This table gives the electron affinity, ionisation energy, mean nearest-neighbour distance and minimum direct gap of 15 films that contain thorium. Every value was computed with PBEsol using the unnamed code.

```json
[
  {"crystal": "ThHfSi2O8(100)", "crystal structure": "I-4m2", "film": "10.3 Å", "electron affinity (eV)": 2.83, "ionisation energy (eV)": 7.0, "mean nearest-neighbour distance (Å)": 1.731, "minimum direct gap (eV)": 4.35},
  {"crystal": "ThSiO4(100)", "crystal structure": "I4_1/amd", "film": "10.7 Å", "electron affinity (eV)": 2.55, "ionisation energy (eV)": 6.9, "mean nearest-neighbour distance (Å)": 1.750, "minimum direct gap (eV)": 4.59},
  {"crystal": "Th5Si5S4O16(110)", "crystal structure": "–", "film": "13 Å, S at the surface", "electron affinity (eV)": 3.87, "ionisation energy (eV)": 6.0, "mean nearest-neighbour distance (Å)": 1.829, "minimum direct gap (eV)": 2.08},
  {"crystal": "Th5Si5Se4O16(110)", "crystal structure": "–", "film": "13 Å, Se at the surface", "electron affinity (eV)": 3.90, "ionisation energy (eV)": 5.5, "mean nearest-neighbour distance (Å)": 1.850, "minimum direct gap (eV)": 1.57},
  {"crystal": "ThTi2O6(010)", "crystal structure": "C2/m", "film": "3.8 Å", "electron affinity (eV)": 3.68, "ionisation energy (eV)": 7.0, "mean nearest-neighbour distance (Å)": 1.857, "minimum direct gap (eV)": 3.34},
  {"crystal": "ThGeO4(001)", "crystal structure": "I4_1/a", "film": "11.5 Å", "electron affinity (eV)": 3.03, "ionisation energy (eV)": 6.8, "mean nearest-neighbour distance (Å)": 1.868, "minimum direct gap (eV)": 3.75},
  {"crystal": "ThNa2F6(10-10)", "crystal structure": "P-62m", "film": "5.2 Å", "electron affinity (eV)": 1.29, "ionisation energy (eV)": 7.6, "mean nearest-neighbour distance (Å)": 2.249, "minimum direct gap (eV)": 6.46},
  {"crystal": "ThHfAg2P2O2(100)", "crystal structure": "–", "film": "8 Å, Hf at the surface", "electron affinity (eV)": 3.77, "ionisation energy (eV)": 4.0, "mean nearest-neighbour distance (Å)": 2.320, "minimum direct gap (eV)": 0.35},
  {"crystal": "Th2CeO6(001)", "crystal structure": "Immm", "film": "17.5 Å", "electron affinity (eV)": 2.73, "ionisation energy (eV)": 4.5, "mean nearest-neighbour distance (Å)": 2.324, "minimum direct gap (eV)": 1.77},
  {"crystal": "ThAgPO(100)", "crystal structure": "P4/nmm", "film": "4.0 Å", "electron affinity (eV)": 3.86, "ionisation energy (eV)": 4.0, "mean nearest-neighbour distance (Å)": 2.370, "minimum direct gap (eV)": 0.16},
  {"crystal": "ThSO(100)", "crystal structure": "P4/nmm", "film": "3.9 Å", "electron affinity (eV)": 3.25, "ionisation energy (eV)": 6.5, "mean nearest-neighbour distance (Å)": 2.449, "minimum direct gap (eV)": 3.49},
  {"crystal": "ThSeO(100)", "crystal structure": "P4/nmm", "film": "10.0 Å", "electron affinity (eV)": 2.95, "ionisation energy (eV)": 4.2, "mean nearest-neighbour distance (Å)": 2.543, "minimum direct gap (eV)": 1.29},
  {"crystal": "ThCl4(110)", "crystal structure": "I4_1/amd", "film": "9.0 Å", "electron affinity (eV)": 4.42, "ionisation energy (eV)": 8.2, "mean nearest-neighbour distance (Å)": 2.670, "minimum direct gap (eV)": 3.75},
  {"crystal": "ThBaTe4(110)", "crystal structure": "C2/m", "film": "11.4 Å", "electron affinity (eV)": 3.67, "ionisation energy (eV)": 4.8, "mean nearest-neighbour distance (Å)": 3.060, "minimum direct gap (eV)": 1.19},
  {"crystal": "ThSbTe(100)", "crystal structure": "P4/nmm", "film": "8.8 Å", "electron affinity (eV)": 3.95, "ionisation energy (eV)": 4.2, "mean nearest-neighbour distance (Å)": 3.114, "minimum direct gap (eV)": 0.35}
]
```

Across the table, ionisation energy mostly increases along with minimum direct gap, so a larger minimum direct gap tends to mean a higher ionisation energy. ThSiO4(100) and ThCl4(110) run against this tendency: ThSiO4(100) has the larger minimum direct gap of the two (4.59 eV against 3.75 eV), yet its ionisation energy is lower (6.9 eV against 8.2 eV).